# Crystals of two elements: density of states near the Fermi level and volume per atom

The density of states near the Fermi level and volume per atom given here for 16 crystals of two elements are computed values. They come from LDA calculations carried out with the unnamed code.

```json
[
  {"crystal": "AcN", "structure": "wurtzite", "DOS within 0.2 eV of the Fermi level (states/eV per atom)": 0.076, "volume per atom (Å³)": 23.73},
  {"crystal": "YP", "structure": "rock salt", "DOS within 0.2 eV of the Fermi level (states/eV per atom)": 0.118, "volume per atom (Å³)": 21.48},
  {"crystal": "HfN", "structure": "rock salt", "DOS within 0.2 eV of the Fermi level (states/eV per atom)": 0.296, "volume per atom (Å³)": 11.15},
  {"crystal": "MoB", "structure": "I4_1/amd", "DOS within 0.2 eV of the Fermi level (states/eV per atom)": 0.320, "volume per atom (Å³)": 9.99},
  {"crystal": "AuPb2", "structure": "I4/mcm", "DOS within 0.2 eV of the Fermi level (states/eV per atom)": 0.347, "volume per atom (Å³)": 24.58},
  {"crystal": "TiN", "structure": "rock salt", "DOS within 0.2 eV of the Fermi level (states/eV per atom)": 0.392, "volume per atom (Å³)": 9.07},
  {"crystal": "Au4C3", "structure": "R-3m", "DOS within 0.2 eV of the Fermi level (states/eV per atom)": 0.420, "volume per atom (Å³)": 13.75},
  {"crystal": "BaAu5", "structure": "P6/mmm", "DOS within 0.2 eV of the Fermi level (states/eV per atom)": 0.444, "volume per atom (Å³)": 20.77},
  {"crystal": "La3Sn7", "structure": "Cmmm", "DOS within 0.2 eV of the Fermi level (states/eV per atom)": 0.519, "volume per atom (Å³)": 26.72},
  {"crystal": "Zr2Ag", "structure": "I4/mmm", "DOS within 0.2 eV of the Fermi level (states/eV per atom)": 0.651, "volume per atom (Å³)": 19.96},
  {"crystal": "ScC", "structure": "rock salt", "DOS within 0.2 eV of the Fermi level (states/eV per atom)": 0.668, "volume per atom (Å³)": 12.10},
  {"crystal": "AlRu", "structure": "CsCl type", "DOS within 0.2 eV of the Fermi level (states/eV per atom)": 0.753, "volume per atom (Å³)": 12.88},
  {"crystal": "Hf2Zn", "structure": "I4/mmm", "DOS within 0.2 eV of the Fermi level (states/eV per atom)": 0.801, "volume per atom (Å³)": 18.41},
  {"crystal": "PaC", "structure": "rock salt", "DOS within 0.2 eV of the Fermi level (states/eV per atom)": 0.816, "volume per atom (Å³)": 15.64},
  {"crystal": "YZn", "structure": "CsCl type", "DOS within 0.2 eV of the Fermi level (states/eV per atom)": 1.184, "volume per atom (Å³)": 20.97},
  {"crystal": "FePt3", "structure": "Cu3Au type", "DOS within 0.2 eV of the Fermi level (states/eV per atom)": 1.250, "volume per atom (Å³)": 14.00}
]
```

Of all crystals listed, FePt3 has the highest density of states near the Fermi level (1.250 states/eV per atom). AcN has the lowest density of states near the Fermi level (0.076 states/eV per atom). Within this set, the volume per atom does not follow the density of states near the Fermi level in any evident way. The 3 crystals that contain nitrogen have a mean density of states near the Fermi level of 0.255 states/eV per atom. For the others, the mean is 0.638 states/eV per atom.